**The calculated surface energy, density of states near the Fermi level and work function of a set of films that contain silicon**

The table below lists the surface energy, density of states near the Fermi level and work function of 10 films that contain silicon, all calculated with PBE in CP2K.

<table>
<tr><th>crystal</th><th>crystal structure</th><th>film</th><th>surface energy (J/m²)</th><th>DOS within 0.2 eV of the Fermi level (states/eV per atom)</th><th>work function (eV)</th></tr>
<tr><td>ZrTiSi3Ge(100)</td><td>C2</td><td>4.4 Å</td><td>1.39</td><td>0.507</td><td>4.2</td></tr>
<tr><td>CaSi2(11-20)</td><td>CdI2 type</td><td>11.6 Å</td><td>0.78</td><td>0.193</td><td>4.2</td></tr>
<tr><td>NiPdSiGe(010)</td><td>Pmc2_1</td><td>18.2 Å</td><td>1.41</td><td>0.392</td><td>4.3</td></tr>
<tr><td>W3Si4Ge2(100)</td><td>Fmm2</td><td>6.9 Å</td><td>2.02</td><td>0.612</td><td>4.4</td></tr>
<tr><td>Nb3WSi8(010)</td><td>Immm</td><td>4.1 Å</td><td>2.02</td><td>0.945</td><td>4.5</td></tr>
<tr><td>CoNiSi(001)</td><td>Pnma</td><td>10.5 Å</td><td>2.25</td><td>0.993</td><td>4.5</td></tr>
<tr><td>Si3GeSnC3(11-20)</td><td>P3m1</td><td>5.1 Å</td><td>1.03</td><td>0.242</td><td>4.6</td></tr>
<tr><td>PdSi(010)</td><td>Pnma</td><td>8.7 Å</td><td>1.35</td><td>0.417</td><td>4.7</td></tr>
<tr><td>NiPtSiGe(010)</td><td>P2_1/m</td><td>5.4 Å</td><td>1.40</td><td>0.576</td><td>4.7</td></tr>
<tr><td>Co2NiSi6(10-10)</td><td>P-3m1</td><td>6.6 Å</td><td>1.84</td><td>0.518</td><td>4.8</td></tr>
</table>

CoNiSi(001) has the highest density of states near the Fermi level in the table, 0.993 states/eV per atom, and CaSi2(11-20) the lowest density of states near the Fermi level, 0.193 states/eV per atom. On the whole, crystals with a higher surface energy also have a higher density of states near the Fermi level, though the rule is not strict. The comparison of NiPdSiGe(010) with ZrTiSi3Ge(100) goes against the trend. With 1.41 J/m² to 1.39 J/m², NiPdSiGe(010) has the higher surface energy, but with 0.392 states/eV per atom to 0.507 states/eV per atom, its density of states near the Fermi level is the lower of the two.